Calculated volume per atom and density of states near the Fermi level for crystals that contain hafnium

For 11 crystals that contain hafnium, the volume per atom and density of states near the Fermi level were computed at the PBE level with VASP. The table gives the results.

```
crystal     structure  volume per atom (Å³)  DOS within 0.2 eV of the Fermi level (states/eV per atom)
HfV2O6          P-3m1                  9.65                                                       0.56
SrCaHfBiO6      F-43m                 15.27                                                       0.22
HfW3Si3Ge          Pm                 15.37                                                       0.44
HfTaSiC           R3m                 14.84                                                       0.60
HfTaSiGe         Pmm2                 17.35                                                       0.47
HfTaGa4          Pmmm                 17.33                                                       0.42
Hf4CN3           C2/m                 11.89                                                       0.27
Zr2Hf2C3N         R3m                 12.61                                                       0.16
HfSnSe4          Cmmm                 27.51                                                       0.21
ZrHfAlPd        F-43m                 18.56                                                       1.61
Hf3WC4           R-3m                 11.93                                                       0.21
```

Across the table, the density of states near the Fermi level and the volume per atom vary without a clear connection.